## Outward shift of the neighbours, maximum shift of a host atom and maximum atomic spin moment across point defects in crystals that contain selenium

This section reports the outward shift of the neighbours, maximum shift of a host atom and maximum atomic spin moment of 7 point defects in crystals that contain selenium. The values were computed at the rev-vdW-DF2 level using VASP 6.6.1.

```
crystal     crystal structure                                             defect  mean outward shift of neighbours (Å)  max. shift of a host atom (Å)  max. spin moment of an atom (μB)
WMo3Se8                 P-6m2  Mo-on-Se antisite (site 1 of 4), cell of 36 atoms                                  −0.2                          0.151                             1.344
CrTeSe                   P3m1                Se-on-Te antisite, cell of 27 atoms                                  −0.1                          0.094                             2.593
Mo2Te2SeS                P3m1  Mo-on-Te antisite (site 1 of 2), cell of 24 atoms                                  −0.1                          0.099                             1.365
Mo2TeSeS2                P3m1                Mo-on-Se antisite, cell of 24 atoms                                  −0.1                          0.060                             1.559
GeSb2Te3Se                R3m                       Ge vacancy, cell of 27 atoms                                   0.0                          0.211                             0.001
CrPtSe4                 P-3m1                Pt-on-Cr antisite, cell of 24 atoms                                   0.0                          0.026                             2.714
TiMoTe3Se                P3m1                       Ti vacancy, cell of 23 atoms                                   0.1                          0.248                             0.001
```

The maximum shift of a host atom ranges from 0.026 Å for the Pt-on-Cr antisite in CrPtSe4 to 0.248 Å for the Ti vacancy in TiMoTe3Se. In general, the maximum atomic spin moment falls as the maximum shift of a host atom rises, though not in every case. The Se-on-Te antisite in CrTeSe and the Mo-on-Se antisite in Mo2TeSeS2 run against this tendency. The Se-on-Te antisite in CrTeSe has the larger maximum shift of a host atom (0.094 Å against 0.060 Å), yet its maximum atomic spin moment is larger (2.593 μB against 1.559 μB).